### Table of defect formation energy, outward shift of the neighbours and maximum shift of a host atom for germanium vacancies in crystals that contain germanium

Listed are 17 germanium vacancies in crystals that contain germanium. For each, defect formation energy, outward shift of the neighbours and maximum shift of a host atom were calculated with PBE, using GPAW 26.7.0.

| crystal | crystal structure | defect | defect formation energy (eV) | mean outward shift of neighbours (Å) | max. shift of a host atom (Å) |
|---|---|---|---|---|---|
| Si2GeSn | R3m | Ge vacancy, cell of 27 atoms | 1.02 | −0.40 | 0.501 |
| SiGe2Sn | R3m | Ge vacancy (next to 1 Si and 3 Sn), cell of 27 atoms | 1.29 | −0.43 | 0.510 |
| Ge2Sn | P3m1 | Ge vacancy (next to 4 Ge), cell of 23 atoms | 1.55 | −0.59 | 2.105 |
| GeSn | R-3m | Ge vacancy, cell of 27 atoms | 1.71 | −0.47 | 0.675 |
| Ti4Si3Ge | Fmmm | Ge vacancy, cell of 31 atoms | 1.77 | −0.06 | 0.102 |
| Si4Ge3C | P-43m | Ge vacancy, cell of 31 atoms | 1.80 | −0.42 | 0.474 |
| Ge3Sn | P3m1 | Ge vacancy (site 5 of 6), cell of 31 atoms | 1.90 | −0.14 | 0.756 |
| Si3Ge5 | Cm | Ge vacancy (site 10 of 10), cell of 31 atoms | 2.21 | −0.15 | 0.466 |
| SiGe3 | C2/m | Ge vacancy (site 6 of 6), cell of 31 atoms | 2.47 | −0.18 | 0.409 |
| Si3Ge2 | R3m | Ge vacancy (site 1 of 4), cell of 39 atoms | 3.13 | −0.22 | 0.464 |
| GeS2 | I-42d | Ge vacancy, cell of 23 atoms | 3.19 | −0.66 | 0.946 |
| Si2Ge | Pm | Ge vacancy (site 2 of 4), cell of 23 atoms | 3.26 | −0.05 | 0.269 |
| Si9Ge5 | Cm | Ge vacancy (site 1 of 5), cell of 27 atoms | 3.33 | −0.38 | 1.052 |
| Si5Ge | P3m1 | Ge vacancy (site 2 of 2), cell of 47 atoms | 3.33 | −0.15 | 0.361 |
| Si4Ge | R3m | Ge vacancy (site 2 of 2), cell of 29 atoms | 3.33 | −0.35 | 0.523 |
| ZnGeP2 | I-42d | Ge vacancy, cell of 31 atoms | 4.10 | −0.12 | 0.122 |
| GeSnO4 | Cmmm | Ge vacancy, cell of 23 atoms | 11.02 | 0.15 | 0.249 |

Outward shift of the neighbours: maximum 0.15 Å for the Ge vacancy in GeSnO4, minimum −0.66 Å for the Ge vacancy in GeS2. In most cases, the larger the maximum shift of a host atom, the smaller the outward shift of the neighbours. The tendency does not hold for the Ge vacancy in Ge3Sn compared with the Ge vacancy in Si4Ge3C. Although the Ge vacancy in Ge3Sn has the larger maximum shift of a host atom (0.756 Å, against 0.474 Å for the Ge vacancy in Si4Ge3C), its outward shift of the neighbours of −0.14 Å is larger than the −0.42 Å of the Ge vacancy in Si4Ge3C.

Neutral defects only. Atoms added or removed are exchanged with the pure elements.